For 16 crystals of space group Pmm2 that contain oxygen, the volume per atom and density were calculated with PBE using GPAW 26.7.0, and the table gives the results. The mean atomic mass column is derived from each formula rather than computed.

```
crystal	volume per atom (Å³)	mean atomic mass (u)	density (g/cm³)
SnHClO	18.20	42.8	3.9
BaCaZr2O6	14.75	45.6	5.1
BaZr2PbO6	15.01	62.3	6.9
HfTi2Pb3O9	13.96	69.3	8.2
Ba2ScTaO6	14.40	59.7	6.9
Ba2ScNbO6	14.45	50.9	5.8
Cd6B2C3O3	15.04	55.7	6.2
Sr2ScTaO6	13.64	49.7	6.1
SrSn2PbO6	14.03	62.8	7.4
Ba2TiSnO6	13.97	53.7	6.4
Ba3ZrTi2O9	14.01	49.5	5.9
ZrTiSn2O6	14.36	47.3	5.5
Ta3VO10	12.42	53.8	7.2
BaSrTiPbO6	14.63	57.6	6.5
HfSnPb2O6	14.42	80.8	9.3
CaSn2PbO6	13.90	58.1	6.9
```

The density ranges from 3.9 g/cm³ for SnHClO to 9.3 g/cm³ for HfSnPb2O6. The mean atomic mass and the density mostly rise together across the table. Compare BaZr2PbO6 with Ta3VO10: the mean atomic mass is 62.3 u against 53.8 u, while the density is 6.9 g/cm³ against 7.2 g/cm³, so BaZr2PbO6 has the lower density despite the higher mean atomic mass. BaZr2PbO6 is less dense than Ta3VO10 although its atoms are heavier. The reason is volume: each atom of BaZr2PbO6 occupies 15.01 Å³, against 12.42 Å³ for Ta3VO10. Since density is mean atomic mass over volume per atom, the extra volume outweighs the extra mass. For the rest of the table the mean density is 5.9 g/cm³, compared with 7.5 g/cm³ for the 6 crystals that contain lead.

Measured volumes are usually slightly smaller than those from PBE, so its densities run slightly low. Such calculations leave open whether all of these crystals can be made. A few exist only on paper.